Here we compare 19 crystals that contain iron by their net spin moment per atom and degree of spin polarisation near the Fermi level. Every value comes from an RPBE calculation in VASP 6.6.1. We take the structures as relaxed with PBEsol and do not relax them again.

```
crystal	net moment per atom (μB)	degree of spin polarisation (%)
YFe2 (cubic Laves)	1.0	2.63
FeRuAs2O6 (R3m)	0.5	6.84
La2VFeS6 (Fm-3m)	0.4	14.42
LuFe2 (cubic Laves)	1.0	17.21
CrFe2 (P-3m1)	1.2	17.72
ZrFe2 (cubic Laves)	1.0	18.43
KBaFe4As4 (C2/m)	0.2	20.19
Ti4FeNiIr2 (R-3m)	0.0	21.21
FePd6Pt (P4/mmm)	0.6	26.85
FeRuSb2O6 (R3)	0.4	30.35
Ti4FeCuIr2 (R-3m)	0.1	32.18
FeNi (P4/mmm)	1.6	36.68
FeCoNiPt (Pmmm)	1.4	43.27
MnFe2Co (P4mm)	2.0	54.55
La2AlFeO6 (P4/mmm)	0.2	58.65
LaFeNi4 (P-6m2)	0.6	59.55
HfFe2W (P4/mmm)	0.5	61.75
FeNi6Pt (P4/mmm)	0.8	65.23
La2FeSnS6 (Fm-3m)	0.2	81.27
```

In these crystals, the degree of spin polarisation near the Fermi level does not follow the net spin moment per atom in any clear way. The degree of spin polarisation near the Fermi level ranges from 2.63 % for YFe2 up to 81.27 % for La2FeSnS6. The mean degree of spin polarisation near the Fermi level reaches 53.47 % in the 4 crystals that contain lanthanum and 30.34 % in the remaining crystals.